### Surface energy and mean nearest-neighbour distance of films that contain aluminium

Logged here are 12 films that contain aluminium with their surface energy and mean nearest-neighbour distance, computed at the PET-OMAD-S level using UPET.

```
crystal           crystal structure    film  surface energy (J/m²)  mean nearest-neighbour distance (Å)
Al3Ga2InAs6(010)                 Cm   6.1 Å                    0.7                                 2.46
AlGaAsP(11-20)                 P3m1   3.9 Å                    0.7                                 2.34
Al3Ag(111)               Cu3Au type   9.3 Å                    0.8                                 2.83
Al2In3As4N(010)                 R3m   6.0 Å                    0.6                                 2.39
TiAlC2(10-10)                  R-3m   3.6 Å                    1.7                                 1.93
AlAu(010)                    P2_1/m   3.5 Å                    1.1                                 2.46
AlCo(001)                     P2_13  13.6 Å                    2.3                                 2.36
AlInSbP(11-20)                  R3m   4.2 Å                    0.4                                 2.45
TiAl4(11-20)                   R-3m   4.4 Å                    1.3                                 2.72
Al5InAs6(010)                    Cm  18.3 Å                    0.8                                 2.46
AlGaSbP(11-20)                  R3m   8.3 Å                    0.5                                 2.43
Al3Cu(111)               Cu3Au type   4.5 Å                    0.9                                 2.65
```

As far as this table goes, knowing the surface energy of a crystal tells one little about its mean nearest-neighbour distance. Mean nearest-neighbour distance runs from 1.93 Å for TiAlC2(10-10) up to 2.83 Å for Al3Ag(111).